The table below lists the density, shear modulus and formation energy of 14 crystals that contain carbon, calculated with PET-OMAD-S in UPET 0.3.1.

| crystal | density (g/cm³) | shear modulus (GPa) | formation energy (eV/atom) |
|---|---|---|---|
| NbRuCN (P-6m2) | 7.7 | 52 | -0.141 |
| Nb4C4N (Cm) | 6.9 | 168 | -0.314 |
| Si7GeC8 (P3m1) | 3.6 | 171 | -0.183 |
| Ta2NbV3C6 (P-6) | 8.6 | 111 | -0.073 |
| Ge2C (I4_1/amd) | 5.8 | 62 | 0.550 |
| Ta4NbWC6 (P3m1) | 13.7 | 148 | -0.533 |
| Si4GeSnPbC5 (Cm) | 5.7 | 79 | 0.488 |
| Si3PbC4 (P-43m) | 5.9 | 98 | 0.326 |
| Mo3P2C (R32) | 7.8 | 134 | -0.411 |
| Ge7C (P-43m) | 5.5 | 43 | 0.264 |
| CsKPtC2 (P2/m) | 5.0 | 16 | -0.023 |
| Hf3W3C2N4 (P321) | 14.8 | 185 | -0.862 |
| NbAlWC (P6_3mc) | 9.6 | 108 | -0.319 |
| Hf2Nb2CN3 (P4mm) | 11.1 | 158 | -1.437 |

The shear modulus is highest for Hf3W3C2N4 and lowest for CsKPtC2, at 185 GPa and 16 GPa respectively. As a rule, though not without exception, a crystal with a higher formation energy has a lower shear modulus. The trend does not hold for every pair. Si7GeC8 has the higher formation energy (-0.183 eV/atom against -0.533 eV/atom), yet its shear modulus is higher than that of Ta4NbWC6 (171 GPa against 148 GPa). Averaged over the 3 crystals that contain tungsten, the shear modulus is 147 GPa, compared with 99 GPa for the remaining crystals. Calculations of this kind do not show whether all of these crystals can be made. Some of them exist only on paper.